Ionisation energy and band gap of films with (110) faces

The ionisation energy and band gap of 13 films with (110) faces in this table come from PBE+D3(BJ) calculations in Quantum ESPRESSO. Before these calculations, each structure was relaxed with PBE.

```
crystal         crystal structure                             film  ionisation energy (eV)  band gap (eV)
SnO2(110)                   I-42d                           10.3 Å                    7.80          1.712
NaCl(110)               rock salt                           16.1 Å                    6.28          4.318
CdO(110)              zinc blende                            3.6 Å                    5.70          1.053
Na2Ag4Te3(110)                  –           8 Å, Ag at the surface                    5.26          0.311
SiC(110)              zinc blende                  9.3 Å, H-capped                    5.09          2.031
AlCuTe2(110)                I-42d                           10.8 Å                    5.00          0.937
Na2Li4Te3(110)                  –           8 Å, Li at the surface                    4.99          2.050
CsI(110)                CsCl type                           16.5 Å                    4.95          3.348
MgO(110)                rock salt                           10.5 Å                    4.66          2.057
RbNaHI(110)                  P4mm                            9.2 Å                    4.57          3.098
Sn2H(110)                       –  9 Å, H-capped, H at the surface                    4.57          0.284
Na2Te(110)                      –           8 Å, Na at the surface                    4.56          1.846
K4Na2Te3(110)                   –            8 Å, K at the surface                    3.55          1.778
```

Ionisation energy ranges from 3.55 eV for K4Na2Te3(110) to 7.80 eV for SnO2(110). The band gap does not follow the ionisation energy in any clear way here.